# Films with (11-20) faces that contain nitrogen: calculated surface energy and ionisation energy

The table below gives the surface energy and ionisation energy for 17 films with (11-20) faces that contain nitrogen, all of them calculated with PBE in VASP 6.6.1.

```
crystal          crystal structure   film  surface energy (J/m²)  ionisation energy (eV)
Al2InP2N(11-20)               P3m1  3.7 Å                   0.21                     5.7
Ga2PN(11-20)                   R3m  3.6 Å                   0.34                     5.7
ZnSiN2(11-20)                  R3m  7.7 Å                   0.99                     5.5
In4P3N(11-20)                  R3m  4.1 Å                   0.38                     5.4
Al2PN(11-20)                   R3m  6.9 Å                   0.46                     5.3
CdSiN2(11-20)                  R3m  4.8 Å                   0.66                     5.1
AlGaInN3(11-20)               P3m1  4.9 Å                   1.54                     5.1
AlGaB2N4(11-20)               P3m1  7.2 Å                   0.69                     5.1
In3AsPN(11-20)                P3m1  6.1 Å                   0.45                     4.9
MgSiN2(11-20)                  R3m  7.7 Å                   0.96                     4.8
GaInAsN(11-20)                P3m1  7.4 Å                  -0.18                     4.7
CaHfPN(11-20)                  R3m  3.5 Å                   0.71                     4.6
ScGaN2(11-20)                 P3m1  8.5 Å                   1.29                     4.4
MgZrN2(11-20)                 R-3m  9.7 Å                   2.31                     3.9
Sc3InN4(11-20)                R-3m  8.1 Å                   2.32                     3.7
HfMoN2(11-20)                P-6m2  4.4 Å                   2.22                     3.5
Sc3AlN4(11-20)                R-3m  4.7 Å                   2.85                     3.4
```

- Of the crystals in the table, Sc3AlN4(11-20) has the highest surface energy, 2.85 J/m², and GaInAsN(11-20) has the lowest, -0.18 J/m².
- As a rule, though not without exception, a crystal with a higher surface energy has a lower ionisation energy here.
- The trend breaks down for ZnSiN2(11-20) relative to GaInAsN(11-20). Its surface energy is higher, at 0.99 J/m² against -0.18 J/m², but its ionisation energy is higher, at 5.5 eV against 4.7 eV.
- The mean surface energy is 2.15 J/m² among the 3 crystals that contain scandium and 0.84 J/m² among those that do not.